## Crystals that contain indium: computed maximum zone-centre phonon frequency without LO shift and density

The table summarizes the maximum zone-centre phonon frequency without LO shift and density computed for 6 crystals that contain indium, using the r2SCAN method as implemented in GPAW 26.7.0.

| crystal | max. phonon at Γ, no LO shift (cm⁻¹) | density (g/cm³) |
|---|---|---|
| InAlSb2 (P-4m2) | 312.59 | 4.99 |
| AlGaIn2As4 (P-4m2) | 361.35 | 5.10 |
| Ga3InAs4 (P-43m) | 256.58 | 5.35 |
| InSb (wurtzite) | 177.21 | 5.63 |
| AlInAs2 (P-3m1) | 268.76 | 5.85 |
| InAg (C2/m) | 156.43 | 8.85 |

A higher maximum zone-centre phonon frequency without LO shift is generally accompanied by a lower density, although the trend is not strict. An exception is provided by AlGaIn2As4 and InAlSb2: AlGaIn2As4 has the higher maximum zone-centre phonon frequency without LO shift (361.35 cm⁻¹ against 312.59 cm⁻¹), yet its density is higher (5.10 g/cm³ against 4.99 g/cm³).